Mean nearest-neighbour distance, minimum direct gap, effective electron mass and formation energy calculated for crystals of space group Immm

We calculated the mean nearest-neighbour distance, minimum direct gap, effective electron mass and formation energy of 19 crystals of space group Immm with PBE in VASP 6.6.1. The results are collected in the table.

| crystal | mean nearest-neighbour distance (Å) | minimum direct gap (eV) | electron mass (mₑ) | formation energy (eV/atom) |
|---|---|---|---|---|
| Cs3BrCl2 | 3.54 | 4.5 | 0.413 | −1.95 |
| Na3BrCl2 | 2.85 | 4.4 | 0.375 | −1.77 |
| MgZn3F8 | 2.04 | 4.1 | 0.466 | −2.61 |
| MgCd3F8 | 2.12 | 3.6 | 0.470 | −2.50 |
| Si3GeO8 | 1.79 | 3.5 | 0.398 | −2.35 |
| Na4AgCl5 | 2.82 | 3.0 | 0.447 | −1.56 |
| K4AgCl5 | 3.03 | 2.9 | 0.565 | −1.65 |
| Lu2Al3N5 | 2.12 | 1.7 | 0.356 | −1.25 |
| SiGe2SnO8 | 1.86 | 1.6 | 0.237 | −1.80 |
| Sc2InN3 | 2.25 | 1.6 | 0.417 | −1.13 |
| Ag3BrCl2 | 2.80 | 1.3 | 0.239 | −0.42 |
| Mg2SnS3 | 2.63 | 1.2 | 0.392 | −1.01 |
| SiGeSn2O8 | 1.88 | 1.1 | 0.210 | −1.79 |
| ZrGe2O6 | 1.96 | 0.9 | 0.233 | −1.71 |
| ZnPb2O3 | 2.22 | 0.9 | 0.227 | −0.97 |
| YGa2N3 | 2.15 | 0.8 | 0.105 | −0.49 |
| La3Ge2N3O4 | 2.14 | 0.8 | 0.269 | −1.77 |
| Sc6InN7 | 2.25 | 0.5 | 0.269 | −1.58 |
| Lu2In3N5 | 2.35 | 0.4 | 0.072 | −0.56 |

The effective electron mass and the minimum direct gap tend to rise together: a larger effective electron mass usually comes with a larger minimum direct gap. The tendency fails for K4AgCl5 and Cs3BrCl2. Although K4AgCl5 has the larger effective electron mass, 0.565 mₑ against 0.413 mₑ, its minimum direct gap of 2.9 eV is smaller than the 4.5 eV of Cs3BrCl2.